For 7 films that contain aluminium, net spin moment per atom and surface energy were calculated with PBEsol in GPAW and are given in the table.

```
crystal	crystal structure	film	net moment per atom (μB)	surface energy (J/m²)
TiTaAl3Co(010)	Amm2	3.8 Å	0.00	1.8
Al3CoNiPt(010)	Amm2	8.2 Å	0.00	1.6
VAlFeCo(110)	F-43m	6.0 Å	0.05	2.6
Al2Co(11-20)	CdI2 type	5.5 Å	0.26	1.8
VAlO3(0001)	R-3	18.2 Å	0.40	1.7
AlFeF5(100)	Immm	7.2 Å	0.57	0.6
Mn2AlCo(110)	F-43m	4.0 Å	2.10	2.8
```

Sorting by net spin moment per atom gave no clear order in surface energy.